# Young's modulus, volume per atom and bulk modulus: calculated values for crystals of space group Immm

For 10 crystals of space group Immm, the Young's modulus, volume per atom and bulk modulus were calculated with PET-OMat-S in UPET. The results are listed in the table below.

| crystal | Young's modulus (GPa) | volume per atom (Å³) | bulk modulus (GPa) |
|---|---|---|---|
| Na5Br2Cl3 | 33 | 24.886 | 21.8 |
| Ni3Ru2Si10 | 111 | 14.063 | 155.3 |
| CoW3Si8 | 290 | 13.390 | 199.8 |
| Al3CoPtRh | 184 | 13.346 | 180.7 |
| Fe2CoPt | 153 | 12.753 | 177.0 |
| AlCoCu2 | 104 | 11.921 | 149.6 |
| Zr4NbN5 | 309 | 11.898 | 249.2 |
| Sc6GaInN8 | 301 | 11.540 | 190.6 |
| Mn3Fe6SiGe2 | 285 | 11.270 | 254.2 |
| HfTi2CN2 | 396 | 10.612 | 247.0 |

With some exceptions, the crystals with larger volumes per atom are those with lower bulk moduli. Compare CoW3Si8 (volume per atom 13.390 Å³, bulk modulus 199.8 GPa) with AlCoCu2 (volume per atom 11.921 Å³, bulk modulus 149.6 GPa). The volume per atom is larger for CoW3Si8, but the bulk modulus is higher, contrary to the tendency. The volume per atom hardly differs between AlCoCu2 and Zr4NbN5, 11.921 Å³ against 11.898 Å³, whereas the bulk modulus differs clearly, 149.6 GPa against 249.2 GPa.